### Computed volume per atom and minimum direct gap for crystals that contain aluminium

The 11 crystals that contain aluminium in the table below were treated with PW91 in SIESTA, and their calculated volume per atom and minimum direct gap are listed.

| crystal | volume per atom (Å³) | minimum direct gap (eV) |
|---|---|---|
| AlBN2 (Cm) | 8.90 | 2.8 |
| YAlO3 (R-3c) | 10.41 | 5.1 |
| Sc2AlN3 (P-3m1) | 10.53 | 1.9 |
| ScAlN2 (P3m1) | 12.62 | 3.2 |
| AlGaIn2N4 (I-4) | 13.60 | 0.9 |
| Lu2YAlO6 (R32) | 13.69 | 2.8 |
| Al3P2N (I-4m2) | 17.05 | 0.8 |
| Al7As2P3N2 (Imm2) | 18.19 | 0.4 |
| Al2GaP3 (P3m1) | 21.21 | 2.0 |
| Al7Sb4P3 (R3m) | 26.31 | 0.4 |
| Al2GaInSbAs3 (P2_1) | 26.73 | 0.5 |

The 4 crystals that contain phosphorus have a mean minimum direct gap of 0.9 eV, compared with 2.5 eV for the remainder. A larger minimum direct gap is, on the whole, accompanied by a smaller volume per atom. The comparison of Lu2YAlO6 with Sc2AlN3 runs counter to this trend. Although Lu2YAlO6 has the larger minimum direct gap of the two (2.8 eV against 1.9 eV), its volume per atom is larger (13.69 Å³ against 10.53 Å³).